Computed formation energy, mean nearest-neighbour distance and density for crystals that contain titanium

Calculations with PBEsol, carried out in VASP 6.6.1, provide the formation energy, mean nearest-neighbour distance and density of the 9 crystals that contain titanium listed in the table below.

| crystal | formation energy (eV/atom) | mean nearest-neighbour distance (Å) | density (g/cm³) |
|---|---|---|---|
| La6TiVO12 (P-62m) | -3.12 | 2.1031 | 4.73 |
| Ti2P (P-62m) | -1.16 | 2.4997 | 4.89 |
| TiSi3O8 (Fmm2) | -2.91 | 1.6323 | 1.86 |
| Ti3TaZn2Si2 (Cmcm) | -0.41 | 2.6302 | 7.26 |
| Ca2TiTaO6 (Fm-3m) | -3.09 | 2.1140 | 5.58 |
| CsTiSeO (Pmm2) | -1.56 | 2.3071 | 4.38 |
| ZrTi3Mo4Si8 (C2) | -0.42 | 2.5637 | 5.85 |
| Zr3Ti3Al2Ni (Amm2) | -0.28 | 2.6669 | 5.50 |
| Ti4AlCu3 (I4/mmm) | -0.14 | 2.6990 | 5.98 |

The largest mean nearest-neighbour distance in the table belongs to Ti4AlCu3, at 2.6990 Å, while the smallest is that of TiSi3O8, at 1.6323 Å. The mean nearest-neighbour distance and the formation energy tend to increase together: crystals with a larger mean nearest-neighbour distance mostly show a higher formation energy. Compared with TiSi3O8, La6TiVO12 has the larger mean nearest-neighbour distance (2.1031 Å against 1.6323 Å) and nevertheless the lower formation energy (-3.12 eV/atom against -2.91 eV/atom), contrary to the tendency.